# Lattice parameter c and formation energy for crystals of space group R3m that contain chlorine

The table lists 7 crystals of space group R3m that contain chlorine with their lattice parameter c and formation energy, calculated with r2SCAN in the unnamed plane-wave code.

| crystal | c (Å) | formation energy (eV/atom) |
|---|---|---|
| Cd2BiCl | 20.60 | -0.3323 |
| Cd2PCl | 20.80 | -0.5033 |
| Au2PCl | 22.92 | -0.0305 |
| Cd2SbCl | 20.71 | -0.4241 |
| Cd2AsCl | 20.68 | -0.5139 |
| Au2BiCl | 24.99 | 0.0512 |
| K2BrClO6 | 16.76 | -0.7449 |

Where the lattice parameter c is larger, the formation energy is mostly higher too. Against the tendency, the formation energy of Cd2PCl is lower than that of Cd2BiCl (-0.5033 eV/atom against -0.3323 eV/atom), although Cd2PCl has the larger lattice parameter c (20.80 Å against 20.60 Å). Formation energy: maximum for Au2BiCl (0.0512 eV/atom), minimum for K2BrClO6 (-0.7449 eV/atom).